The table below holds the bulk modulus, Young's modulus and elastic constant C13 of 14 crystals that contain lutetium. All values were calculated with MACE-MPA-0 in MACE.

```
crystal              bulk modulus (GPa)  Young's modulus (GPa)  C13 (GPa)
Lu2ScGaS6 (P-6m2)                    77                     62         60
LuYBiP (R3m)                         67                     84         61
LuGaGe (P-6m2)                       75                     84         50
LuScO3 (P-3m1)                      161                    108        113
LuScAl2O6 (P3m1)                     80                    117         23
Lu4CoNiPt2Sb4 (R3m)                 108                    133         74
LaLuO3 (P6_3/mmc)                   125                    141         76
LuGaIn2O6 (P-6m2)                   153                    150         97
LaLu2YO6 (P-3m1)                    139                    154         85
YbLuAl2O6 (P-3m1)                   156                    170        119
LuCo4Ni (P-6m2)                     165                    175        107
Lu2ScAlO6 (P-6m2)                   162                    196        119
LuInN2 (P4/mmm)                     179                    304        100
LaLuAl2O6 (P4/mmm)                  194                    305        119
```

In the table, the highest Young's modulus belongs to LaLuAl2O6 (305 GPa) and the lowest Young's modulus to Lu2ScGaS6 (62 GPa). A higher Young's modulus mostly goes with a higher bulk modulus.

A counterexample is LaLuO3, whose Young's modulus of 141 GPa is higher than the 108 GPa of LuScO3, while its bulk modulus, 125 GPa, is lower than the 161 GPa found for LuScO3. Averaged over the 3 crystals that contain gallium, the Young's modulus is 99 GPa, against 172 GPa for the rest.